Below, 8 ruthenium-doped crystals are compared by their density of states near the Fermi level, distance to the site's neighbours and substitution energy, each calculated with PBE as implemented in the unnamed code.

\begin{tabular}{lrrrrr}
\hline
crystal & crystal structure & defect & DOS within 0.4 eV of the Fermi level (states/eV per atom) & mean distance to neighbours (Å) & substitution energy (eV) \\
\hline
TaWN2 & Pmm2 & Ru-doped, cell of 24 atoms & 0.38 & 2.350 & 2.6 \\
TaNbC2 & P-6m2 & Ru-doped, cell of 36 atoms & 0.42 & 2.178 & 2.3 \\
TiCoNiSi6 & P3m1 & Ru-doped, cell of 36 atoms & 0.33 & 2.408 & 0.8 \\
FeNi2 & I4/mmm & Ru-doped, cell of 27 atoms & 1.07 & 2.532 & 0.7 \\
FeCo3B2 & Fmm2 & Ru-doped, cell of 36 atoms & 0.94 & 2.513 & 0.6 \\
TiNbCo4 & F-43m & Ru-doped, cell of 24 atoms & 1.51 & 2.428 & 0.2 \\
LaCu2Ge2 & I4/mmm & Ru-doped, cell of 25 atoms & 0.37 & 2.465 & 0.2 \\
Os & hcp & Ru-doped, cell of 36 atoms & 0.61 & 2.722 & 0.0 \\
\hline
\end{tabular}

Broadly, crystals with a higher substitution energy tend to have a smaller distance to the site's neighbours. Not every crystal follows this pattern. Compare Ru-doped FeNi2 and Ru-doped TiNbCo4, whose substitution energy values are 0.7 eV and 0.2 eV, respectively. Although the substitution energy of Ru-doped FeNi2 is higher, its distance to the site's neighbours (2.532 Å) is larger than that of Ru-doped TiNbCo4 (2.428 Å). At one end of the range sits Ru-doped Os, with a distance to the site's neighbours of 2.722 Å. At the other end is Ru-doped TaNbC2, with 2.178 Å.

The energies below are for neutral defects, where atoms are exchanged with the pure elements.